## Table of computed band gap, volume per atom and formation energy for crystals that contain gallium

Calculations with PBEsol in the unnamed code provided the band gap, volume per atom and formation energy of the 10 crystals that contain gallium collected in the following table. Unlike the other quantities, the mean atomic mass is determined by the formula alone and was not calculated.

```
crystal,structure,band gap (eV),mean atomic mass (u),volume per atom (Å³),formation energy (eV/atom)
AlGa3In2Sb5As,Cm,0.000,95.8,29.5,-0.10
GaInAg2O4,C2/m,0.387,58.0,13.2,-1.16
YAl6GaIn4N12,P1,1.597,39.5,12.6,-0.84
AlGaInAs3,C222_1,0.517,72.7,24.5,-0.30
Ga4As3P,Amm2,0.697,66.8,22.0,-0.33
GaNi7P2,I4/mmm,0.000,54.3,11.3,-0.51
Ga2InSb2As,P3m1,0.000,95.5,28.6,-0.10
Al3Ga4Sb7,R3m,0.347,86.6,28.8,-0.11
Y3Ga2InN6,P3m1,0.933,50.4,15.3,-0.86
LaGaO3,Imma,3.475,51.3,11.7,-2.77
```

With mean atomic masses of 50.4 u and 51.3 u, Y3Ga2InN6 and LaGaO3 are nearly alike in this respect. Their band gaps, however, are 0.933 eV and 3.475 eV respectively. A higher mean atomic mass is, for the most part, accompanied by a smaller band gap. A counterexample is provided by AlGaInAs3 and GaNi7P2. With a mean atomic mass of 72.7 u, AlGaInAs3 exceeds the 54.3 u of GaNi7P2 in this respect, yet its band gap is larger: 0.517 eV, as opposed to 0.000 eV for GaNi7P2. On average, the band gap is 0.116 eV for the 3 crystals that contain antimony and 1.087 eV for the others.